The distance to the site's neighbours and change in volume per atom shown below were not measured but calculated, with PBE+D3(BJ) in VASP, for 9 point defects in crystals that contain indium.

```
crystal      crystal structure                                                                defect  mean distance to neighbours (Å)  change in volume (%)
In2TeSe                    R3m                                            As-doped, cell of 28 atoms                           2.6531                −1.321
In2BiSbTe6                  Cm                                            Cd-doped, cell of 30 atoms                           3.0074                −1.070
Ga3InSeS3                 P3m1                                            Bi-doped, cell of 32 atoms                           2.7496                 2.037
Ga3InTe2Se2               P3m1                                                              12.5% As                           2.4800                −1.387
In2Te3                    R-3m                                                              16.7% Bi                           3.1871                 0.463
Ga3InS4                   P3m1                                            Zn-doped, cell of 32 atoms                           2.3633                −0.878
GaIn3Se3S                 P3m1  Cd-doped, −1.6% biaxial strain in the (0001) plane, cell of 32 atoms                           2.6465                −1.179
GaInSe2                    R3m                                                                25% Pb                           2.8496                 5.034
InAlN2                    P3m1                                             O-doped, cell of 48 atoms                           2.2743                 0.643
```

Reading down the column, we find that the change in volume per atom is largest for GaInSe2 with 25% Pb, at 5.034 %, and smallest for Ga3InTe2Se2 with 12.5% As, at −1.387 %. For these crystals, the change in volume per atom varies without any clear link to the distance to the site's neighbours.